**Calculated maximum zone-centre phonon frequency without LO shift and Drude plasma energy for a set of crystals of three elements**

The table below lists the maximum zone-centre phonon frequency without LO shift and Drude plasma energy of 8 crystals of three elements, calculated with PBEsol in VASP.

| crystal | structure | max. phonon at Γ, no LO shift (cm⁻¹) | Drude plasma energy (eV) |
|---|---|---|---|
| TaWMo2 | P2/m | 243 | 7.0 |
| Co2NiRu | P4/mmm | 263 | 6.1 |
| In2Ni3Ag | P6/mmm | 250 | 5.0 |
| TaVC2 | P-3m1 | 657 | 4.3 |
| TiVGe | P4/nmm | 326 | 3.8 |
| TiCu4Ag | F-43m | 366 | 3.6 |
| Sc2GeTe | R-3m | 250 | 2.8 |
| Y3Mg2In | P-3m1 | 232 | 2.6 |

We see no consistent pattern linking Drude plasma energy to maximum zone-centre phonon frequency without LO shift among these crystals. At the two ends of the maximum zone-centre phonon frequency without LO shift range stand TaVC2, at the top with 657 cm⁻¹, and Y3Mg2In, at the bottom with 232 cm⁻¹.